## Computed density of states near the Fermi level and Fermi velocity for crystals that contain lanthanum

The following table holds density of states near the Fermi level and Fermi velocity of 8 crystals that contain lanthanum, as computed with PBEsol in FLEUR. Unlike the other columns, the mean atomic mass is read off the formula rather than computed.

| crystal | structure | DOS within 0.2 eV of the Fermi level (states/eV per atom) | mean atomic mass (u) | mean Fermi velocity (×10⁵ m/s) |
|---|---|---|---|---|
| LaO | rock salt | 0.490 | 77.45 | 7.134 |
| LaTl3 | Cu3Au type | 0.491 | 188.01 | 6.027 |
| LaSb | rock salt | 0.153 | 130.34 | 5.062 |
| LaPt3 | Cu3Au type | 0.606 | 181.04 | 4.368 |
| LaZn2 | P6/mmm | 0.824 | 89.89 | 4.138 |
| LiLa | CsCl type | 1.570 | 72.92 | 3.621 |
| LaMg2Mn | P4/mmm | 1.026 | 60.61 | 3.309 |
| LaZrHf2 | Pmm2 | 1.180 | 146.78 | 2.565 |

The density of states near the Fermi level and the Fermi velocity tend to move in opposite directions: a higher density of states near the Fermi level usually comes with a lower Fermi velocity. Not every pair follows the pattern. For LaO and LaSb, the densities of states near the Fermi level are 0.490 states/eV per atom and 0.153 states/eV per atom, so LaO has the higher density of states near the Fermi level, yet the Fermi velocities are 7.134 ×10⁵ m/s and 5.062 ×10⁵ m/s, and the Fermi velocity of LaO is the higher one. The density of states near the Fermi level spans from 0.153 states/eV per atom for LaSb to 1.570 states/eV per atom for LiLa.